With PBEsol in SIESTA 5.4.2, the band gaps were calculated for 6 crystals with the cubic perovskite structure. The results are listed in the table. A separate method, PBE, was used earlier to relax the structures. The mean atomic mass was not calculated here. It is given by the chemical formula alone.

```
crystal  mean atomic mass (u)  band gap (eV)
LaAlO3                  42.78            3.4
YAlO3                   32.78            2.8
HfPbO3                  86.74            2.3
ScAlO3                  23.99            1.4
AlSbO3                  39.35            1.1
LaFeO3                  48.55            0.0
```

No clear tendency links the band gap to the mean atomic mass in these data. The band gap ranges from 0.0 eV for LaFeO3 to 3.4 eV for LaAlO3. Band gaps calculated with PBEsol are usually smaller than measured ones.